### Density, volume per atom and formation energy of crystals of three elements

The density, volume per atom and formation energy of 10 crystals of three elements are shown below. They were computed with UPET 0.3.1 at the PET-OMAD-S level.

```
crystal,density (g/cm³),volume per atom (Å³),formation energy (eV/atom)
WMo2N3 (C2/m),11.7,9.844,-0.55
NbAl2Ru3 (P-3m1),8.9,13.937,-0.66
LuInN2 (P3m1),8.4,15.775,-0.72
ZrTaSi2 (Pmmn),8.2,16.629,-0.48
Ba3Ge7Pb2 (C2/m),7.0,26.445,-0.29
ZrCu2P2 (P-3m1),6.2,15.014,-0.73
In5Sb3As2 (R3m),5.6,32.015,-0.10
KPbAs (P6_3/mmc),5.1,34.859,-0.12
Si3GeSn2 (I-4m2),4.4,24.918,0.12
CsKS (half-Heusler),2.9,38.436,-1.05
```

The lowest density is found for CsKS, with 2.9 g/cm³. The highest is found for WMo2N3, with 11.7 g/cm³. The table shows a tendency. The larger the volume per atom, the lower the density, in most cases. The tendency does not hold for ZrTaSi2 and ZrCu2P2. The volume per atom of ZrTaSi2 is larger: 16.629 Å³ against 15.014 Å³. But its density is higher: 8.2 g/cm³ against 6.2 g/cm³. Although its atoms take up more room, ZrTaSi2 is denser than ZrCu2P2. Its atoms are heavier on average, at 82.09 u against 56.05 u. Since density is mean atomic mass over volume per atom, this explains the difference. The volume per atom of In5Sb3As2, 32.015 Å³, is larger than the 24.918 Å³ of Si3GeSn2. Even so, the density of In5Sb3As2 is higher, at 5.6 g/cm³ compared with 4.4 g/cm³ for Si3GeSn2. This is also an exception. The crystal In5Sb3As2 has a larger volume per atom than Si3GeSn2, yet it is denser. The reason is the mass of its atoms. Their mean mass is 108.92 u, against 65.72 u for Si3GeSn2. Density is mean atomic mass divided by volume per atom, so the heavier atoms outweigh the larger volume.